A table of densities of states near the Fermi level for crystals that contain nitrogen

The table below collects the densities of states near the Fermi level for 16 crystals that contain nitrogen, computed with PBE in SIESTA 5.4.2. One column doesn't come from the calculations at all. The mean atomic mass follows directly from each formula.

| crystal | mean atomic mass (u) | DOS within 0.2 eV of the Fermi level (states/eV per atom) |
|---|---|---|
| Ti2NbCN2 (P3m1) | 38.1 | 0.393 |
| ZrTa2N3 (P-6) | 82.5 | 0.227 |
| TiNbMoN3 (Imm2) | 46.5 | 0.506 |
| Hf2Ti3N5 (I4/mmm) | 57.1 | 0.381 |
| Ti2MoN3 (P-3m1) | 39.0 | 0.533 |
| Mg6Zn2BN (P4/mmm) | 30.1 | 0.416 |
| TiPtN2 (R-3m) | 67.7 | 0.614 |
| NbN (WC type) | 53.5 | 0.113 |
| Ti2Nb3N5 (I4/mmm) | 44.4 | 0.448 |
| AlGa2SbN2 (P3m1) | 52.7 | 0.206 |
| Al2Mo2CN3 (P3m1) | 37.5 | 0.331 |
| Hf3TiC2N2 (P4mm) | 79.4 | 0.244 |
| B4Sb2PN (R3m) | 41.5 | 0.097 |
| AlGa2As2N (Imm2) | 55.0 | 0.024 |
| FeMo3N4 (P2/m) | 50.0 | 0.583 |
| Ta5WN3 (Cm) | 125.6 | 0.466 |

Knowing the mean atomic mass of one of these crystals wouldn't let us guess its density of states near the Fermi level with any confidence. If we look down the density of states near the Fermi level column, TiPtN2 has the highest density of states near the Fermi level, 0.614 states/eV per atom, while AlGa2As2N has the lowest density of states near the Fermi level, 0.024 states/eV per atom.